**Crystals that contain gallium: density, volume per atom and band gap**

Here are 10 crystals that contain gallium with their density, volume per atom and band gap. The values come from PBE calculations run in VASP 6.6.1. Mean atomic mass is just worked out from the formula, so it isn't a computed result like the other columns.

| crystal | density (g/cm³) | mean atomic mass (u) | volume per atom (Å³) | band gap (eV) |
|---|---|---|---|---|
| Ga3Pd5 (Pbam) | 10.23 | 92.7 | 15.044 | 0.000 |
| MnGa (P4/mmm) | 7.69 | 62.3 | 13.462 | 0.000 |
| GaAlAs2 (C222) | 4.33 | 61.6 | 23.651 | 0.948 |
| Zn2GaCoN (P4/mmm) | 6.76 | 54.7 | 13.438 | 0.000 |
| GaInO2 (P3m1) | 5.09 | 54.1 | 17.675 | 0.000 |
| GaSbO4 (P3_121) | 4.30 | 42.6 | 16.455 | 2.154 |
| YSc2GaN4 (I-4m2) | 5.21 | 38.1 | 12.127 | 0.669 |
| Sc5Ga2N7 (C2/m) | 4.95 | 33.0 | 11.084 | 0.478 |
| Sc2Ga3BN6 (Cm) | 4.77 | 32.8 | 11.426 | 2.129 |
| Al4GaN5 (R3m) | 3.78 | 24.8 | 10.874 | 2.946 |

Crystals with a larger band gap mostly have a lower density, though not in every case. One exception is YSc2GaN4 compared with GaInO2: the band gap of YSc2GaN4 is larger (0.669 eV against 0.000 eV), but its density is higher, at 5.21 g/cm³ against 5.09 g/cm³.